### Gap between filled and empty levels and maximum atomic spin moment across point defects in crystals that contain selenium

The table lists 6 point defects in crystals that contain selenium with their gap between filled and empty levels and maximum atomic spin moment. I calculated all values with r2SCANh in VASP. The geometries come from an earlier relaxation with r2SCAN.

```
crystal     crystal structure                      defect  gap between filled and empty levels (eV)  max. spin moment of an atom (μB)
Sb3AsSe3                  R3m   S-doped, cell of 28 atoms                                      1.02                              0.14
GaCuSe2                 I-42d  Ru-doped, cell of 32 atoms                                      0.00                              0.91
AlCuSe2                 I-42d  Sn-doped, cell of 32 atoms                                      0.00                              0.00
Mg3TeSeS                 Imm2  As-doped, cell of 30 atoms                                      1.26                              0.35
Cu2ZnSnSe4                I-4  Mo-doped, cell of 32 atoms                                      0.96                              1.69
ZrSe2                  P2_1/c                    12.5% Nb                                      0.87                              0.89
```

There is no evident trend connecting the maximum atomic spin moment with the gap between filled and empty levels in these data. Averaged over the 3 crystals that contain copper, the gap between filled and empty levels is 0.32 eV, against 1.05 eV for the rest.